Maximum zone-centre phonon frequency without LO shift, volume per atom and Fermi velocity across a set of crystals of two elements

In the following table, 10 crystals of two elements are compared by their maximum zone-centre phonon frequency without LO shift, volume per atom and Fermi velocity. These values come from calculations with optB86b-vdW in VASP 6.6.1.

```
crystal,"max. phonon at Γ, no LO shift (cm⁻¹)",volume per atom (Å³),mean Fermi velocity (×10⁵ m/s)
ScB2 (P6/mmm),747,9.978,5.953
MoC (rock salt),390,10.344,5.801
NbC (rock salt),531,11.178,8.021
TaC (P6_3/mmc),703,13.092,6.262
RhRu3 (Cu3Au type),180,13.621,6.151
TiSi (Cmmm),359,14.430,4.299
LiGa (Fd-3m),359,14.980,5.358
NbPt2 (I4/mmm),174,16.241,4.637
TaAl (WC type),332,17.058,5.741
NbAu2 (P6/mmm),173,17.175,6.028
```

As a rough trend, the volume per atom is smaller for crystals whose maximum zone-centre phonon frequency without LO shift is higher. TaC and MoC go against this tendency. TaC has the higher maximum zone-centre phonon frequency without LO shift of the two (703 cm⁻¹ against 390 cm⁻¹), but its volume per atom (13.092 Å³) is larger than that of MoC (10.344 Å³). Among these crystals, the volume per atom is largest for NbAu2 (17.175 Å³) and smallest for ScB2 (9.978 Å³).